Listed are 14 crystals that contain barium with their transverse speed of sound and elastic constant C33, as calculated with PET-OMAD-S in UPET 0.3.1.

| crystal | transverse speed of sound (km/s) | C33 (GPa) |
|---|---|---|
| BaCd (CsCl type) | 1.500 | 46 |
| Ba2HgH6 (I4/mmm) | 1.833 | 45 |
| BaSrIN (R3m) | 1.968 | 71 |
| BaNa2 (P6_3/mmc) | 0.828 | 11 |
| BaSi2 (P6/mmm) | 1.936 | 87 |
| BaAgAs (P6_3/mmc) | 2.110 | 59 |
| BaPb2 (CdI2 type) | 1.280 | 37 |
| BaW2O6 (P-31m) | 1.746 | 70 |
| Ba2HfSe4 (I4/mmm) | 2.012 | 97 |
| BaWO4 (I4_1/a) | 1.949 | 81 |
| Ba3Ge2 (P4_32_12) | 1.695 | 58 |
| BaHg (CsCl type) | 1.312 | 48 |
| BaBrF (P4/nmm) | 1.805 | 51 |
| BaZrO3 (I4/mcm) | 3.427 | 300 |

- Of the crystals listed, BaZrO3 has the highest transverse speed of sound (3.427 km/s) and BaNa2 the lowest transverse speed of sound (0.828 km/s).
- Where the elastic constant C33 is higher, the transverse speed of sound is mostly higher as well.
- Against this tendency, BaSi2 has a higher elastic constant C33 than BaAgAs (87 GPa against 59 GPa) and still a lower transverse speed of sound (1.936 km/s against 2.110 km/s).
- Averaged over the 3 crystals that contain oxygen, the transverse speed of sound is 2.374 km/s. For the rest it is 1.662 km/s.